# Comparison of electron affinity, band gap and ionisation energy across films with (11-20) faces

This page collects the electron affinity, band gap and ionisation energy of 10 films with (11-20) faces, as calculated with LDA in SIESTA.

| crystal | crystal structure | film | electron affinity (eV) | band gap (eV) | ionisation energy (eV) |
|---|---|---|---|---|---|
| Al2Ga4Sb3As3(11-20) | – | 8 Å, Sb at the surface | 4.1 | 0.6 | 4.63 |
| Ga3As2P(11-20) | P3m1 | 7.9 Å | 4.2 | 1.0 | 5.16 |
| CaBe2As2(11-20) | P-3m1 | 11.4 Å | 2.9 | 1.1 | 4.02 |
| In2SbP(11-20) | P3m1 | 8.7 Å | 3.8 | 1.2 | 5.02 |
| ScInCdO4(11-20) | R3m | 5.1 Å | 4.1 | 1.4 | 5.53 |
| In2SiS(11-20) | R3m | 4.3 Å | 3.7 | 1.5 | 5.21 |
| ZnHgTeSe(11-20) | P3m1 | 6.4 Å | 3.7 | 1.8 | 5.49 |
| MgPbTeSe(11-20) | R3m | 4.3 Å | 3.2 | 2.0 | 5.22 |
| Hg2AsI(11-20) | R3m | 4.4 Å | 3.5 | 2.3 | 5.79 |
| ZnSe(11-20) | wurtzite | 4.0 Å | 3.1 | 3.1 | 6.19 |

- The ionisation energy is highest for ZnSe(11-20) and lowest for CaBe2As2(11-20), at 6.19 eV and 4.02 eV respectively.
- Crystals with a higher ionisation energy mostly show a larger band gap as well, with some exceptions.
- This does not hold for ScInCdO4(11-20) and MgPbTeSe(11-20). The ionisation energy of ScInCdO4(11-20) is higher (5.53 eV against 5.22 eV), but its band gap of 1.4 eV is smaller than the 2.0 eV of MgPbTeSe(11-20).
- Averaged over the 3 entries that contain selenium, the ionisation energy comes to 5.63 eV, against 5.05 eV for the remaining crystals.